# Results for crystals that contain palladium: density and volume per atom

The following 20 crystals that contain palladium were calculated with r2SCAN+rVV10 in VASP 6.6.1. The table gives their density and volume per atom.

```
crystal              density (g/cm³)  volume per atom (Å³)
PdPtTe2 (R3m)                 10.081                22.926
TaNbPdSe6 (Cm)                 7.061                22.316
InAuPdSn (F-43m)              11.280                19.759
Nb2PdS6 (C2/m)                 4.571                19.558
EuPd2 (cubic Laves)           10.528                19.180
Y3Al3NiPd2 (P-6)               5.962                19.162
CaPd2 (cubic Laves)            7.508                18.646
TaPdGe (P4/nmm)               11.925                16.709
Au3Pd (Cu3Au type)            17.362                16.673
Li2InPd (F-43m)                6.129                15.925
TaPd2 (Immm)                  14.085                15.476
LiPd2Sn (Heusler)              9.121                15.406
MnPd3 (Cu3Au type)            10.561                14.709
TiPd3 (Cu3Au type)            10.395                14.662
Pd3Rh (Cu3Au type)            12.083                14.505
PdRh (P4/mmm)                 12.212                14.231
Ni2PdSn (Heusler)             10.436                13.625
Cu2Pd (I4/mmm)                10.309                12.538
PdN2O6 (P2_1/c)                3.662                11.611
Co3PdPt2O6 (C2/m)             10.450                10.188
```

The data give no clear connection between density and volume per atom. Dividing the mean atomic mass (in u) by the volume per atom (in Å³) gives the density, and a factor of 1.6605 converts it to g/cm³. For EuPd2 and Co3PdPt2O6, the density hardly differs (10.528 g/cm³ against 10.450 g/cm³), whereas the volume per atom differs markedly (19.180 Å³ against 10.188 Å³). The largest and smallest values of density are found for Au3Pd (17.362 g/cm³) and PdN2O6 (3.662 g/cm³) respectively.

Calculations of this kind do not show whether all of these crystals can be made. Some of them exist only on paper.